The minimum direct gaps shown for these 7 crystals that contain phosphorus come from WC+SOC calculations run in GPAW. Relaxation of the crystal structures was done first, with PBEsol. Mean atomic masses come from the chemical formulas, not from the calculations.

| crystal | structure | minimum direct gap (eV) | mean atomic mass (u) |
|---|---|---|---|
| Ga2AsP | P3m1 | 0.75 | 61.34 |
| Ga3As2P | P3m1 | 0.67 | 65.00 |
| GaInP2 | P3m1 | 0.58 | 61.62 |
| GaP | R-3m | 1.13 | 50.35 |
| AlGaAsP | R3m | 1.18 | 50.65 |
| AlInAsP | Pmm2 | 0.96 | 61.92 |
| Al2AsP | P3m1 | 1.78 | 39.96 |

Crystals with a higher mean atomic mass tend to have a smaller minimum direct gap, though not in every case. One exception is Ga3As2P. It has a higher mean atomic mass than GaInP2, 65.00 u against 61.62 u, but a larger minimum direct gap, 0.67 eV against 0.58 eV. The minimum direct gap ranges from 0.58 eV for GaInP2 to 1.78 eV for Al2AsP. Crystals that contain aluminium, 3 in number, average 1.31 eV in minimum direct gap. The remaining ones average 0.78 eV.